The following table covers 6 crystals of space group Pm-3m. The density, maximum atomic spin moment, band gap and mean nearest-neighbour distance given there were calculated in the unnamed plane-wave code with r2SCAN.

```
crystal  density (g/cm³)  max. spin moment of an atom (μB)  band gap (eV)  mean nearest-neighbour distance (Å)
Ca3VO4              3.83                               2.3            2.5                               2.3353
Ca3VSe4             4.15                               2.7            1.8                               2.8994
EuB6                5.03                               6.7            0.0                               1.8714
Sr3VO4              5.07                               2.5            2.3                               2.4918
Pr3GaC              6.57                               2.0            0.0                               2.7252
ErRh3C             11.45                               2.9            0.0                               2.2393
```

Although the density of EuB6 and that of Sr3VO4 are almost equal, at 5.03 g/cm³ and 5.07 g/cm³, their band gap differs clearly: 0.0 eV against 2.3 eV. There is a general tendency for the band gap to be smaller where the density is higher. This does not hold for Sr3VO4 and Ca3VSe4. The density of Sr3VO4 is higher, at 5.07 g/cm³ against 4.15 g/cm³, but its band gap is larger, at 2.3 eV against 1.8 eV. Of the crystals in the table, 3 contain vanadium. Their mean band gap is 2.2 eV, while that of the others is 0.0 eV.